**Transverse speed of sound and Young's modulus of selected crystals that contain nickel**

We report the transverse speed of sound and Young's modulus of 16 crystals that contain nickel. All values were obtained from MEAM calculations performed with LAMMPS.

| crystal | structure | transverse speed of sound (km/s) | Young's modulus (GPa) |
|---|---|---|---|
| MnFe2Ni3 | P2/m | 2.17 | 108 |
| FeNi3 | Cu3Au type | 3.32 | 243 |
| Co7Ni2 | P-31m | 3.15 | 231 |
| Mn3Co2Ni7 | Pmmm | 2.93 | 193 |
| Fe3Co2Ni7 | P2/m | 3.28 | 238 |
| CoNi4 | I4/m | 3.23 | 240 |
| Ni3Pd2 | C2/m | 2.52 | 174 |
| AlNi | P4/mmm | 3.48 | 188 |
| MnFe2CoNi8 | Pmm2 | 3.17 | 223 |
| Ni3Pd | C2/m | 2.76 | 197 |
| FeCoNi2 | Cmmm | 3.11 | 217 |
| Co7Ni | Fm-3m | 3.23 | 243 |
| MnFeCo3Ni3 | R-3m | 3.11 | 218 |
| MnFe2Ni5 | Cmmm | 2.89 | 186 |
| Co2Ni5 | Immm | 3.18 | 234 |
| NiPd | P4/mmm | 2.52 | 177 |

The transverse speed of sound generally follows the Young's modulus, being higher in crystals whose Young's modulus is higher. One departure from the trend concerns Co7Ni2 and AlNi: the Young's modulus of Co7Ni2 is higher (231 GPa versus 188 GPa), yet its transverse speed of sound (3.15 km/s) is lower than that of AlNi (3.48 km/s). Separating the 9 crystals that contain cobalt from the rest gives mean Young's modulus values of 226 GPa and 182 GPa, respectively.